**Calculated ionisation energy, band gap and electron affinity for sheets that contain tungsten**

The table lists ionisation energy, band gap and electron affinity for 10 sheets that contain tungsten, calculated with LAK in VASP 6.6.1. Geometries come from an earlier relaxation with PBEsol.

| crystal | ionisation energy (eV) | band gap (eV) | electron affinity (eV) |
|---|---|---|---|
| WO2 | 6.62 | 1.715 | 4.9 |
| WMoTe4 | 4.74 | 1.315 | 3.4 |
| WTe2 | 4.63 | 1.387 | 3.2 |
| WMoTe2Se2 | 4.91 | 1.454 | 3.5 |
| W2MoTe6 | 4.70 | 1.337 | 3.4 |
| WSe2 | 5.20 | 1.882 | 3.3 |
| W3MoS8 | 5.98 | 2.043 | 3.9 |
| WMoO4 | 6.84 | 1.371 | 5.5 |
| WMo3S8 | 6.10 | 1.967 | 4.1 |
| WMo2Te6 | 4.77 | 1.310 | 3.5 |

Where the electron affinity is larger, the ionisation energy is higher in most cases. Not every pair follows this. For WMo2Te6 the electron affinity is 3.5 eV, for WSe2 it is 3.3 eV, yet the ionisation energy of WMo2Te6, at 4.77 eV, is lower than the 5.20 eV of WSe2. Of the entries, 5 contain tellurium. Their ionisation energy averages 4.75 eV, that of the others 6.15 eV.